This section reports calculated volume per atom and density for 11 crystals of space group P-3m1. All values were obtained with optB88-vdW as implemented in CP2K.

| crystal | volume per atom (Å³) | density (g/cm³) |
|---|---|---|
| TaCrWC | 13.151 | 13.54 |
| TiTaNbC3 | 10.875 | 9.10 |
| Zr2CN | 12.764 | 6.78 |
| ZrHfSe4 | 25.650 | 6.32 |
| ZrHf2TiSe8 | 25.093 | 6.22 |
| CaLa2Hf | 33.997 | 6.06 |
| TiMoSe4 | 22.213 | 5.73 |
| SbSe | 29.343 | 5.68 |
| CaLa2Zr | 34.256 | 4.96 |
| CaLa2Ti | 33.051 | 4.59 |
| BaMg2As2 | 27.787 | 4.01 |

A larger volume per atom mostly goes together with a lower density in this table. Not every pair follows the trend, however. CaLa2Hf has a larger volume per atom than BaMg2As2, with 33.997 Å³ compared with 27.787 Å³, but its density of 6.06 g/cm³ is higher than the 4.01 g/cm³ of BaMg2As2. Although CaLa2Hf has the larger volume per atom, it is the denser of the two because its atoms are heavier on average, at 124 u against 67 u for BaMg2As2. The volume per atom ranges from 10.875 Å³ for TiTaNbC3 to 34.256 Å³ for CaLa2Zr. For the 3 crystals that contain carbon, the volume per atom averages 12.263 Å³. The corresponding figure for the other crystals is 28.924 Å³.